**Calculated outward shift of the neighbours, defect formation energy and maximum shift of a host atom of point defects in crystals that contain nitrogen**

For 15 point defects in crystals that contain nitrogen, the outward shift of the neighbours, defect formation energy and maximum shift of a host atom were calculated with MACE-MPA-0 in MACE and are given below.

```
crystal      crystal structure                                               defect  mean outward shift of neighbours (Å)  defect formation energy (eV)  max. shift of a host atom (Å)
Sc4InN5                   C2/m           Sc vacancy (site 2 of 2), cell of 29 atoms                                 0.155                          7.22                          0.177
Y2Sc3N5                   C2/m            N vacancy (site 3 of 3), cell of 29 atoms                                 0.126                          2.84                          0.182
V4C3N                    Pm-3m                          N vacancy, cell of 31 atoms                                 0.116                          0.70                          0.116
Zr3CN2                  I4/mmm   Zr vacancy (next to 1 C and 5 N), cell of 29 atoms                                 0.113                          4.21                          0.126
ZrN                  NiAs type                         Zr vacancy, cell of 35 atoms                                 0.101                          0.36                          0.108
ZrHfN2                  P4/nmm                         Hf vacancy, cell of 31 atoms                                 0.087                          2.35                          0.104
HfTi2CN2                  Imm2                         Hf vacancy, cell of 29 atoms                                 0.051                          4.89                          0.128
Nb2MoN3                  P-6m2                         Nb vacancy, cell of 23 atoms                                 0.042                          2.20                          0.083
HfTaNb2N4                 P3m1                  Ta-on-Hf antisite, cell of 32 atoms                                -0.022                          1.53                          0.028
ScGaN2                    R-3m                  Ga-on-Sc antisite, cell of 28 atoms                                -0.054                          3.89                          0.059
MgSiN2                   I-42d                          N vacancy, cell of 31 atoms                                -0.060                          4.53                          0.062
Al2Ga3InN6                  Cm  N vacancy (next to 1 Al and 3 Ga), cell of 23 atoms                                -0.061                          3.75                          0.114
LaNiBN                  P4/nmm                   B-on-Ni antisite, cell of 32 atoms                                -0.099                          1.43                          0.103
HfGe5N8                    I-4  N vacancy (next to 2 Ge and 1 Hf), cell of 27 atoms                                -0.193                          1.20                          0.354
Ga4In2As3N3               P3m1    As-on-In antisite (3-fold site), cell of 36 atoms                                -0.234                          1.70                          0.255
```

There is no clear relation between outward shift of the neighbours and defect formation energy in this table.

Defect energies are for neutral defects, with atoms exchanged against the pure elements.